For 11 crystals that contain nitrogen, the effective electron mass and formation energy were calculated with PBEsol, using VASP, and are collected in the table that follows.

| crystal | structure | electron mass (mₑ) | formation energy (eV/atom) |
|---|---|---|---|
| Sc5GaN6 | Amm2 | 0.47 | -1.656 |
| YSc2GaN4 | I-4m2 | 0.25 | -1.428 |
| Sc2AlInN4 | Fmmm | 0.46 | -1.225 |
| YSc2Ga2N5 | Immm | 0.35 | -1.160 |
| AlGa2N3 | Cm | 0.22 | -0.911 |
| AlGa5N6 | R3 | 0.20 | -0.773 |
| Ga3In2BN6 | P3m1 | 0.14 | -0.234 |
| AlIn3N4 | C2/m | 0.12 | -0.139 |
| YIn2BN4 | I4/mmm | 0.10 | -0.096 |
| GePbN2O | Cm | 0.23 | -0.017 |
| Ge3Sn3N8 | P-6 | 0.16 | 0.031 |

- A general tendency may be observed here: the larger the effective electron mass, the lower, as a rule, the formation energy.
- The tendency does not hold in every case. Compare GePbN2O and Ga3In2BN6: the former has the larger effective electron mass (0.23 mₑ against 0.14 mₑ), but its formation energy is higher (-0.017 eV/atom against -0.234 eV/atom).
- A second exception is found in Ge3Sn3N8 and AlIn3N4: Ge3Sn3N8 has the larger effective electron mass (0.16 mₑ against 0.12 mₑ), yet its formation energy of 0.031 eV/atom is higher than that of AlIn3N4, which is -0.139 eV/atom.
- The highest formation energy in the table belongs to Ge3Sn3N8 (0.031 eV/atom), the lowest to Sc5GaN6 (-1.656 eV/atom).